Table 1 gives calculated values of formation energy, density of states near the Fermi level and volume per atom for 12 crystals of space group I4/mcm. The calculations used LDA and were run in VASP 6.6.1. The mean atomic mass requires no calculation beyond the formula of each crystal.

```
crystal  formation energy (eV/atom)  mean atomic mass (u)  DOS within 0.2 eV of the Fermi level (states/eV per atom)  volume per atom (Å³)
Fe2B                        −0.4292                  40.8                                                       1.06                 8.233
MgSb2                       −0.0584                  89.3                                                       0.44                24.152
In2Ni                       −0.1797                  96.1                                                       0.43                17.529
In2Cu                       −0.0182                  97.7                                                       0.35                18.462
Al2Cu                       −0.1903                  39.2                                                       0.33                14.121
VSb2                        −0.1267                  98.2                                                       0.84                19.172
In2Ag                       −0.0569                 112.5                                                       0.38                21.002
Al2Pt                       −0.7206                  83.0                                                       0.40                15.791
TaSb2                       −0.1213                 141.5                                                       0.60                21.247
Hf2Si                       −0.7927                 128.4                                                       0.41                17.751
SrRuO3                      −2.2117                  47.3                                                       0.81                11.568
Ta2Si                       −0.5729                 130.0                                                       0.55                15.597
```

In most cases, a larger volume per atom goes with a higher formation energy. One exception concerns Hf2Si and Al2Cu. Of the two, Hf2Si has the larger volume per atom, at 17.751 Å³ compared with 14.121 Å³. Its formation energy of −0.7927 eV/atom is nevertheless lower than the −0.1903 eV/atom found for Al2Cu. Of the crystals listed, In2Cu has the highest formation energy, at −0.0182 eV/atom. The lowest formation energy belongs to SrRuO3, at −2.2117 eV/atom.

LDA usually gives volumes slightly smaller than measured ones. The densities are therefore slightly too high.